Calculations with PBEsol in the unnamed plane-wave code yield the product of resistivity and mean free path and lattice parameter a for 12 crystals of space group Pmm2 that contain nitrogen. These values make up the table.

| crystal | resistivity × mean free path (×10⁻¹⁶ Ω m²) | a (Å) |
|---|---|---|
| AlAsPN | 22.05 | 3.3096 |
| HfNbN2 | 11.29 | 2.8659 |
| TaNbCN | 10.01 | 2.8504 |
| TaMoN2 | 11.10 | 2.8460 |
| TaWCN | 59.26 | 2.8441 |
| WMoN2 | 6.19 | 2.8440 |
| NbMoN2 | 10.58 | 2.8355 |
| TiTaCN | 9.12 | 2.7829 |
| TiNbCN | 9.38 | 2.7736 |
| TiNbN2 | 10.76 | 2.7675 |
| NbVN2 | 50.40 | 2.7495 |
| AlBPN | 14.00 | 2.6864 |

The product of resistivity and mean free path and the lattice parameter a show no clear relation in this table. Of all crystals in the table, AlAsPN has the largest lattice parameter a, at 3.3096 Å. The smallest lattice parameter a belongs to AlBPN, at 2.6864 Å.